### On the density and volume per atom of crystals of space group P6/mmm that contain carbon

For 11 crystals of space group P6/mmm that contain carbon, the density and volume per atom were calculated with PBE in GPAW, and the results are collected in the following table. No calculation enters the mean atomic mass, which is fixed by the formula of each crystal.

| crystal | mean atomic mass (u) | density (g/cm³) | volume per atom (Å³) |
|---|---|---|---|
| LiZnC12 | 15.5 | 1.9 | 13.33 |
| SnC6 | 27.3 | 2.6 | 17.22 |
| ScZn3C2 | 44.2 | 5.9 | 12.40 |
| TiC2 | 24.0 | 5.0 | 7.96 |
| LaZn3C2 | 59.8 | 7.1 | 13.94 |
| YZn3C2 | 51.5 | 6.5 | 13.09 |
| HfC2 | 67.5 | 11.5 | 9.71 |
| RbC8 | 20.2 | 2.5 | 13.62 |
| LuYIr6C4 | 122.1 | 15.5 | 13.07 |
| LiMgC12 | 12.5 | 2.4 | 8.80 |
| ScC2 | 23.0 | 4.6 | 8.38 |

In general, a higher mean atomic mass is accompanied by a higher density, although the relation is not strict. The tendency does not hold for LiZnC12 and LiMgC12. Here LiZnC12 has the higher mean atomic mass (15.5 u, against 12.5 u for LiMgC12), but its density, 1.9 g/cm³, is lower than the 2.4 g/cm³ found for LiMgC12.

Despite the heavier atoms of LiZnC12, its density is lower than that of LiMgC12. This follows wholly from the larger volume per atom of LiZnC12, which is 13.33 Å³, compared with 8.80 Å³ for LiMgC12. Of all entries, the density of LuYIr6C4 is the highest, with 15.5 g/cm³. The density of LiZnC12 is the lowest, with 1.9 g/cm³. In the series ScZn3C2 5.9 g/cm³, YZn3C2 6.5 g/cm³, LaZn3C2 7.1 g/cm³, in which a single element is replaced by the next one down its group, the density rises at each step.